## Calculated volume per atom and maximum atomic spin moment for crystals that contain antimony

VASP calculations at the PBE level gave the volume per atom and maximum atomic spin moment of the 11 crystals that contain antimony listed here. The column for mean atomic mass is derived from the formula alone.

| crystal | volume per atom (Å³) | max. spin moment of an atom (μB) | mean atomic mass (u) |
|---|---|---|---|
| Mn2InNi4Sb (R-3m) | 13.94 | 3.6 | 73 |
| SrDyCdSbO6 (F-43m) | 14.51 | 5.0 | 58 |
| Hf4Ni3Sb2As6 (P-4m2) | 18.01 | 0.0 | 106 |
| Ni2Cu13Sb12 (C2) | 18.49 | 0.0 | 89 |
| Sr3Ni6Sb4P2 (Immm) | 19.50 | 0.0 | 78 |
| MnPdSb (I-4m2) | 20.21 | 4.0 | 94 |
| GdFe2Sb2 (I4/mmm) | 21.13 | 6.8 | 102 |
| V5Bi4Sb5 (P4/n) | 21.81 | 0.0 | 121 |
| LaCoSb (P6_3/mmc) | 23.91 | 0.8 | 107 |
| FeNiSb6 (C2/m) | 23.96 | 0.0 | 106 |
| Mn2TlSb2 (Iba2) | 25.01 | 3.5 | 112 |

The largest volume per atom belongs to Mn2TlSb2, the smallest to Mn2InNi4Sb. The volume per atom tends to be larger where the mean atomic mass is higher. One exception: Hf4Ni3Sb2As6 has a higher mean atomic mass than MnPdSb (106 u against 94 u), while its volume per atom is smaller (18.01 Å³ against 20.21 Å³). Another pair runs against the tendency: V5Bi4Sb5 has the higher mean atomic mass (121 u, against 106 u for FeNiSb6) but the smaller volume per atom (21.81 Å³, against 23.96 Å³). The volume per atom of Hf4Ni3Sb2As6 is 18.01 Å³, that of LaCoSb 23.91 Å³, although their mean atomic mass is nearly the same (106 u against 107 u).